Results for crystals of space group P4/mmm: linear thermal expansion coefficient at 300 K, Young's modulus and entropy at 298 K

Calculations with PBEsol, carried out in Quantum ESPRESSO, provided the linear thermal expansion coefficient at 300 K, Young's modulus and entropy at 298 K of the 11 crystals of space group P4/mmm given in the table.

\begin{tabular}{lrrr}
\hline
crystal & linear thermal expansion at 300 K (×10⁻⁶/K) & Young's modulus (GPa) & entropy at 298 K (J/(K·mol of atoms)) \\
\hline
K4SeS & 26.41 & 24 & 41.62 \\
Sc2SbP & 12.84 & 121 & 30.54 \\
CaPbTe2 & 22.35 & 60 & 48.59 \\
La2PS & 9.15 & 121 & 32.84 \\
CsRbCl2 & 38.57 & 19 & 50.82 \\
YScS2 & 12.57 & 134 & 28.91 \\
NiIrSi4 & 8.03 & 144 & 23.42 \\
TiVC2 & 6.42 & 523 & 13.25 \\
LaY & 8.89 & 52 & 50.27 \\
TiAlN2 & 7.42 & 471 & 13.23 \\
La2PTe & 11.00 & 98 & 39.19 \\
\hline
\end{tabular}

The entropy at 298 K is highest for CsRbCl2 (50.82 J/(K·mol of atoms)) and lowest for TiAlN2 (13.23 J/(K·mol of atoms)). Where the Young's modulus is higher, the entropy at 298 K is mostly lower. Counter to this tendency, the entropy at 298 K of CaPbTe2 (48.59 J/(K·mol of atoms)) is higher than that of K4SeS (41.62 J/(K·mol of atoms)), even though the Young's modulus of CaPbTe2 is higher (60 GPa vs 24 GPa).